We report the calculated gap between filled and empty levels and maximum atomic spin moment of 10 point defects in crystals that contain gallium. All values come from B3LYP runs in VASP 6.6.1. These calculations start from structures relaxed with r2SCAN.

<table>
<tr><th>crystal</th><th>crystal structure</th><th>defect</th><th>gap between filled and empty levels (eV)</th><th>max. spin moment of an atom (μB)</th></tr>
<tr><td>AlGaAsP</td><td>R3m</td><td>Fe-doped, cell of 28 atoms</td><td>1.93</td><td>3.516</td></tr>
<tr><td>Ga2TeS2</td><td>I4_1md</td><td>25% As</td><td>1.74</td><td>0.399</td></tr>
<tr><td>Sc2GaInN4</td><td>P3m1</td><td>Sc vacancy (site 2 of 2), cell of 31 atoms</td><td>1.48</td><td>0.572</td></tr>
<tr><td>Ba2TaGaO6</td><td>Fm-3m</td><td>In-doped, cell of 40 atoms</td><td>1.34</td><td>0.513</td></tr>
<tr><td>Ga2CuAgSe4</td><td>I-4</td><td>Pd-doped, cell of 32 atoms</td><td>1.28</td><td>0.579</td></tr>
<tr><td>AlGa3In2N6</td><td>P3m1</td><td>In vacancy (site 1 of 2), cell of 35 atoms</td><td>1.06</td><td>0.534</td></tr>
<tr><td>ScZnGaO4</td><td>R3m</td><td>P-doped, cell of 28 atoms</td><td>0.00</td><td>0.359</td></tr>
<tr><td>GaInN2</td><td>P3m1</td><td>Hg-doped, cell of 36 atoms</td><td>0.00</td><td>0.180</td></tr>
<tr><td>Sc3Ga2InN6</td><td>P3m1</td><td>Ga vacancy (site 1 of 2), cell of 47 atoms</td><td>0.00</td><td>0.283</td></tr>
<tr><td>AlGaO3</td><td>R32</td><td>25% Zn</td><td>0.00</td><td>0.142</td></tr>
</table>

A larger maximum atomic spin moment mostly goes with a larger gap between filled and empty levels. Compared with Ga2TeS2 with 25% As, Pd-doped Ga2CuAgSe4 has a larger maximum atomic spin moment, 0.579 μB against 0.399 μB, and nevertheless a smaller gap between filled and empty levels, 1.28 eV against 1.74 eV.